### Debye temperature, minimum optical phonon frequency, density and elastic constant C33 of crystals that contain oxygen

The table lists Debye temperature, minimum optical phonon frequency, density and elastic constant C33 for 7 crystals that contain oxygen. All values were calculated with SevenNet-0 in SevenNet.

```
crystal              elastic Debye temperature (K)  min. optical phonon at Γ (cm⁻¹)  density (g/cm³)  C33 (GPa)
Mg2Zn3O5 (I-4m2)                             442.2                             93.4              4.4     144.51
TaNbV2O10 (P4)                               412.3                             48.9              4.5     112.12
MgCd2CoO4 (P3m1)                             282.3                             39.2              5.3     145.67
Sr2ZrSnO6 (P4mm)                             434.3                             28.2              5.5     240.28
LuAl2GaO6 (R3)                               553.4                            135.4              6.4     271.92
Sr3Hf2NbO9 (P4/mmm)                          471.6                             29.7              6.7     316.60
BaHfO2 (R3m)                                 212.6                             49.2              7.0     117.19
```

LuAl2GaO6 has the highest Debye temperature in the table, 553.4 K. BaHfO2 has the lowest Debye temperature, 212.6 K. There is a tendency here. Crystals with a higher elastic constant C33 usually have a higher Debye temperature. MgCd2CoO4 goes against this: its elastic constant C33 is higher than that of Mg2Zn3O5 (145.67 GPa against 144.51 GPa), yet its Debye temperature is lower (282.3 K against 442.2 K).